Crystals of space group I4/mmm: band gaps

For this report I calculated the band gaps of 6 crystals of space group I4/mmm, using PBE in the unnamed code, and the results are gathered in the table below. The mean atomic mass was not calculated but simply worked out from each formula.

| crystal | band gap (eV) | mean atomic mass (u) |
|---|---|---|
| Ga2BAs3 | 0.00 | 62.5 |
| Be4Se3 | 0.31 | 39.0 |
| Al3B2N5 | 2.00 | 17.3 |
| B3P | 0.00 | 15.9 |
| AlB2N3 | 0.89 | 15.1 |
| TiH5 | 0.00 | 8.8 |

For these crystals, the band gap and the mean atomic mass seem to vary independently of each other.

Measured band gaps are usually larger than those calculated with PBE.